Calculated effective electron mass and static permittivity of crystals of space group Pna2_1

The table below lists the effective electron mass and static permittivity of 11 crystals of space group Pna2_1, calculated with PBEsol in VASP 6.6.1.

```
crystal  electron mass (mₑ)  static relative permittivity
SiO2                   0.55                          3.93
LiAlO2                 0.46                          6.10
ZnGeN2                 0.18                         10.53
CdP2                   0.50                         11.59
LiGaO2                 0.40                          6.97
MgGeN2                 0.24                          9.17
MgSiN2                 0.36                          8.68
ZnSiN2                 0.33                          9.64
LiInSe2                0.21                          8.79
MgSiAs2                0.37                         12.38
MgSiP2                 0.54                         11.31
```

Sorting by static permittivity does not bring the effective electron mass into any recognisable order. MgSiN2 and LiInSe2 have almost the same static permittivity (8.68 and 8.79) but clearly different values of effective electron mass (0.36 mₑ and 0.21 mₑ).